**Calculated maximum shift of a host atom and gap between filled and empty levels of point defects in crystals that contain oxygen**

For 12 point defects in crystals that contain oxygen, we calculated the maximum shift of a host atom and gap between filled and empty levels with PBE, using Quantum ESPRESSO, and the results are collected in the table below.

| crystal | crystal structure | defect | max. shift of a host atom (Å) | gap between filled and empty levels (eV) |
|---|---|---|---|---|
| CuBiSeO | P4/nmm | Bi vacancy, cell of 31 atoms | 0.18 | 0.00 |
| AlInCu2O4 | R-3m | Cu vacancy, cell of 31 atoms | 0.08 | 0.00 |
| GaCuO2 | P6_3/mmc | Ga vacancy, −1% biaxial strain in the (0001) plane, cell of 31 atoms | 0.14 | 0.00 |
| BiSbAs2O10 | P-1 | Sb-on-As antisite, cell of 28 atoms | 0.19 | 1.09 |
| Mg2ZnO3 | P-3m1 | O vacancy (next to 6 Mg), +1.2% biaxial strain in the (0001) plane, cell of 23 atoms | 0.01 | 1.01 |
| ZnSnO3 | R32 | O vacancy (site 2 of 2), cell of 39 atoms | 0.25 | 1.48 |
| Na2CaOF2 | P4/mmm | Na vacancy, cell of 23 atoms | 0.16 | 0.00 |
| GeSn3O8 | Immm | O vacancy (site 1 of 3), cell of 23 atoms | 0.19 | 0.73 |
| Y2SeO2 | P-3m1 | Cu interstitial, cell of 31 atoms | 0.22 | 0.00 |
| PbGeO3 | R3c | Ge-on-Pb antisite, cell of 30 atoms | 0.21 | 0.00 |
| BaSnO3 | Cmmm | O vacancy (site 1 of 2), −1.2% biaxial strain in the (110) plane, cell of 29 atoms | 0.15 | 0.25 |
| Ta3NbO10 | Pm | O vacancy (site 3 of 10), cell of 27 atoms | 0.18 | 0.56 |

The maximum shift of a host atom ranges from 0.01 Å for the O vacancy in Mg2ZnO3 up to 0.25 Å for the O vacancy in ZnSnO3. Within this table, the maximum shift of a host atom and the gap between filled and empty levels show no clear relation to each other.